**Calculated density of states near the Fermi level and net spin moment per atom of films with (001) faces**

The table lists the density of states near the Fermi level and net spin moment per atom of 8 films with (001) faces, as calculated at the PBE level with Quantum ESPRESSO. The calculations were based on structures relaxed in advance with PBEsol.

| crystal | crystal structure | film | DOS within 0.2 eV of the Fermi level (states/eV per atom) | net moment per atom (μB) |
|---|---|---|---|---|
| CrGeTe2(001) | Pnnm | 8.1 Å | 0.272 | 1.000 |
| Mn2AlInGe2(001) | – | 12 Å, In at the surface | 0.488 | 0.553 |
| CdCu2O3(001) | – | 7 Å, Cu at the surface | 0.817 | 0.214 |
| Fe(001) | fcc | 10.2 Å | 1.191 | 1.819 |
| Co4Pt2Rh3(001) | – | 12 Å, Pt at the surface | 1.390 | 0.978 |
| Co2Rh(001) | – | 12 Å, Co at the surface | 1.431 | 1.375 |
| CoAg(001) | – | 8 Å, Co at the surface | 1.573 | 0.961 |
| Ni(001) | fcc | 3.5 Å | 1.678 | 0.719 |

No systematic dependence of the density of states near the Fermi level on the net spin moment per atom can be discerned from these data.